**Crystals of space group P3m1: maximum zone-centre phonon frequency without LO shift and minimum optical phonon frequency**

In the table below, 8 crystals of space group P3m1 are listed together with their maximum zone-centre phonon frequency without LO shift and minimum optical phonon frequency, which were calculated with PBEsol using GPAW. Unlike the other columns, the mean atomic mass was not calculated but derived from the formula.

```
crystal   max. phonon at Γ, no LO shift (cm⁻¹)  mean atomic mass (u)  min. optical phonon at Γ (cm⁻¹)
HfSiC2                                     783                  57.6                            159.4
CaMg2BiP                                   292                  65.7                            102.2
Si4SnC5                                    921                  29.1                             99.7
Si2Ge                                      484                  42.9                             71.2
MgCdNF                                     548                  42.4                             66.1
ScAuSe2                                    274                 100.0                             65.3
GaInBi2                                    176                 150.6                             20.0
Hg4TeSe3                                   173                 145.9                             17.2
```

For most entries, a higher maximum zone-centre phonon frequency without LO shift is accompanied by a lower mean atomic mass. This does not hold for HfSiC2 and Si2Ge. The maximum zone-centre phonon frequency without LO shift of HfSiC2 is higher (783 cm⁻¹ against 484 cm⁻¹), but its mean atomic mass is higher (57.6 u against 42.9 u).